## Point defects in crystals that contain nitrogen: change in volume per atom and distance to the site's neighbours

For this table I ran MACE with MACE-MPA-0 on 11 point defects in crystals that contain nitrogen and took their change in volume per atom and distance to the site's neighbours from the output.

```
crystal     crystal structure                      defect  change in volume (%)  mean distance to neighbours (Å)
Si2PbN4                 I-42d  In-doped, cell of 28 atoms                  -1.1                           2.1482
Ta2Nb3N5                   C2                      10% As                   6.2                           2.4361
Al3GaIn2N6               P3m1   S-doped, cell of 36 atoms                   3.7                           2.3240
CuPN2                   I-42d  Al-doped, cell of 32 atoms                   1.1                           1.8471
Hf3N2O3                  Cmcm                     12.5% C                   0.3                           2.1458
In5As2P2N                 R3m                      25% Se                   2.2                           2.7824
HfN               zinc blende   B-doped, cell of 32 atoms                   2.2                           2.2181
NbWCN                    P3m1                    16.7% Ti                  -0.8                           2.2064
YAl5N6                   P3m1  Ge-doped, cell of 36 atoms                   1.4                           1.9247
WMo7N8                   Pmm2                     6.25% P                   2.8                           2.2902
W2Mo3N5                 P-6m2                      25% Hf                   2.2                           2.2815
```

Of all the crystals here, Ta2Nb3N5 with 10% As has the largest change in volume per atom, 6.2 %, and In-doped Si2PbN4 the smallest change in volume per atom, -1.1 %. I see a general trend: a larger distance to the site's neighbours usually comes with a larger change in volume per atom. One case that goes against this is In-doped Si2PbN4 and Al-doped CuPN2: In-doped Si2PbN4 has the larger distance to the site's neighbours of the two (2.1482 Å against 1.8471 Å), yet its change in volume per atom of -1.1 % is smaller than the 1.1 % of Al-doped CuPN2. I find almost equal distances to the site's neighbours for B-doped HfN and NbWCN with 16.7% Ti, 2.2181 Å and 2.2064 Å, yet the change in volume per atom is 2.2 % for one and -0.8 % for the other.